For 8 films with (111) faces, mean nearest-neighbour distance, work function and density of states near the Fermi level were calculated with r2SCAN using GPAW 26.7.0 and are tabulated below.

| crystal | crystal structure | film | mean nearest-neighbour distance (Å) | work function (eV) | DOS within 0.2 eV of the Fermi level (states/eV per atom) |
|---|---|---|---|---|---|
| Ba(111) | fcc | 7.1 Å | 4.401 | 2.275 | 2.07 |
| Sn(111) | – | 8 Å, Sn at the surface | 3.197 | 3.772 | 0.61 |
| ScTi2(111) | – | 8 Å, Ti at the surface | 3.113 | 4.083 | 1.15 |
| Al(111) | – | 9 Å, Al at the surface | 2.825 | 4.087 | 0.43 |
| V7W2(111) | – | 8 Å, W at the surface | 2.467 | 4.093 | 1.05 |
| Ag(111) | – | 9 Å, Ag at the surface | 2.864 | 4.475 | 0.30 |
| CuAg(111) | – | 9 Å, Cu at the surface | 2.670 | 4.535 | 0.30 |
| SnSb2(111) | – | 8 Å, Sb at the surface | 3.343 | 4.598 | 0.55 |

In most cases a crystal with a larger work function has a lower density of states near the Fermi level. The trend does not hold for SnSb2(111) and Ag(111). SnSb2(111) has the larger work function, 4.598 eV against 4.475 eV, but its density of states near the Fermi level is higher, 0.55 states/eV per atom against 0.30 states/eV per atom. The work function ranges from 2.275 eV for Ba(111) to 4.598 eV for SnSb2(111). ScTi2(111) and Al(111) have nearly the same work function (4.083 eV and 4.087 eV) but a clearly different density of states near the Fermi level (1.15 states/eV per atom and 0.43 states/eV per atom).